Here you will find calculated values of the minimum optical phonon frequency, maximum zone-centre phonon frequency without LO shift and volume per atom for 11 crystals of three elements. The calculations were done with PBEsol in VASP.

| crystal | structure | min. optical phonon at Γ (cm⁻¹) | max. phonon at Γ, no LO shift (cm⁻¹) | volume per atom (Å³) |
|---|---|---|---|---|
| WTeO6 | R-3 | 180 | 943.83 | 12.29 |
| Ag3AsO4 | P-43n | -36 | 731.08 | 14.15 |
| NbSiC2 | P-4m2 | 191 | 704.47 | 12.22 |
| HfTiN2 | Pmmn | 130 | 583.13 | 10.41 |
| Mg3CdF8 | Pmmm | 42 | 565.61 | 12.13 |
| In2TeO2 | I4/mmm | -36 | 537.80 | 17.36 |
| LaZrN2 | R-3m | 124 | 534.11 | 14.24 |
| Al3BSb4 | P-4m2 | 45 | 493.75 | 26.30 |
| ZnAl2S4 | spinel | 122 | 443.79 | 17.72 |
| CdCu2S2 | I4/mmm | 14 | 279.24 | 16.16 |
| Zr3TiSe8 | P-43m | -41 | 256.33 | 22.72 |

The volume per atom ranges from 10.41 Å³ for HfTiN2 to 26.30 Å³ for Al3BSb4. Looking at the maximum zone-centre phonon frequency without LO shift and the volume per atom side by side, one tends to fall as the other rises. Not every pair follows the trend. WTeO6, whose maximum zone-centre phonon frequency without LO shift is higher than that of HfTiN2 (943.83 cm⁻¹ versus 583.13 cm⁻¹), has a volume per atom of 12.29 Å³, which is larger than the 10.41 Å³ found for HfTiN2. Some entries in the phonon frequency column are negative. These stand for imaginary frequencies, and they show that the structure, as given, is not stable.